Calculated lattice parameter b, lattice parameter c and phonon-limited resistivity at 300 K of crystals of space group Immm that contain silicon

All entries are calculated values: the lattice parameter b, lattice parameter c and phonon-limited resistivity at 300 K of 8 crystals of space group Immm that contain silicon, computed with PBEsol using the unnamed code.

| crystal | b (Å) | c (Å) | resistivity from phonons at 300 K (μΩ cm) |
|---|---|---|---|
| Lu2AlSi2 | 5.5927 | 8.3161 | 21 |
| Sc2AlSi2 | 5.5004 | 7.9808 | 19 |
| Zr2AlSi2 | 5.5925 | 7.8494 | 22 |
| Nb2CoSi2 | 5.0141 | 7.7338 | 30 |
| Hf2AlSi2 | 5.5647 | 7.7042 | 22 |
| Nb2PtSi2 | 5.2098 | 7.6985 | 25 |
| Nb2NiSi2 | 5.0310 | 7.6883 | 26 |
| Nb2CuSi2 | 5.1531 | 7.5787 | 24 |

Lattice parameter b and phonon-limited resistivity at 300 K are negatively correlated in this set: crystals whose lattice parameter b is larger mostly have a lower phonon-limited resistivity at 300 K. Compared with Sc2AlSi2, Zr2AlSi2 combines a larger lattice parameter b (5.5925 Å versus 5.5004 Å) with a higher phonon-limited resistivity at 300 K (22 μΩ cm versus 19 μΩ cm), contrary to the tendency stated above. Among these crystals, Nb2CoSi2 has the highest phonon-limited resistivity at 300 K (30 μΩ cm) and Sc2AlSi2 the lowest phonon-limited resistivity at 300 K (19 μΩ cm).